For 13 gallium vacancies in crystals that contain phosphorus the maximum shift of a host atom, outward shift of the neighbours and defect formation energy were computed with PET-OMAD-S, using UPET, and the results are listed below.

```
crystal,crystal structure,defect,max. shift of a host atom (Å),mean outward shift of neighbours (Å),defect formation energy (eV)
Ga3BiP2,I-4m2,"Ga vacancy (next to 2 Bi and 2 P), cell of 29 atoms",0.5,-0.299,0.8
Al3GaSb2P2,P-4m2,"Ga vacancy, cell of 31 atoms",0.4,-0.391,1.8
Ga7SbAs2P4,Cm,"Ga vacancy (next to 1 As, 1 P and 2 Sb), cell of 27 atoms",0.7,-0.361,2.2
Ga6AsP2N3,Cm,"Ga vacancy (site 5 of 6), cell of 23 atoms",2.0,-0.091,2.5
GaPt5P,P4/mmm,"Ga vacancy, cell of 27 atoms",0.0,-0.012,2.5
Ga3SbAsP,Imm2,"Ga vacancy (next to 2 As and 2 P), cell of 29 atoms",0.4,-0.255,3.0
Ga5InAs4P2,Pm,"Ga vacancy (site 3 of 5), cell of 23 atoms",0.4,-0.180,3.5
Ga3As2P,I-4m2,"Ga vacancy (next to 2 As and 2 P), cell of 29 atoms",0.4,-0.283,3.5
Al2Ga4P5N,C2,"Ga vacancy (next to 4 P), cell of 35 atoms",0.6,-0.289,4.0
GaAlP2,P3m1,"Ga vacancy (site 1 of 3), cell of 35 atoms",0.2,-0.148,4.4
Al4Ga3P7,R3m,"Ga vacancy (site 2 of 3), cell of 41 atoms",0.2,-0.156,4.4
Al3Ga3PN5,P3m1,"Ga vacancy (site 1 of 3), cell of 35 atoms",0.5,0.417,4.7
AlGa5P2N4,P3m1,"Ga vacancy (site 2 of 5), cell of 35 atoms",0.4,0.311,4.7
```

On the whole, the defect formation energy rises along with the outward shift of the neighbours: where the outward shift of the neighbours is larger, the defect formation energy is usually higher too. The trend does not hold everywhere. The Ga vacancy in Ga6AsP2N3 has a larger outward shift of the neighbours than the Ga vacancy in Al2Ga4P5N (-0.091 Å vs. -0.289 Å), and still its defect formation energy (2.5 eV) is lower than that of the Ga vacancy in Al2Ga4P5N (4.0 eV). The 6 crystals that contain aluminium have a mean defect formation energy of 4.0 eV, while the rest average 2.6 eV.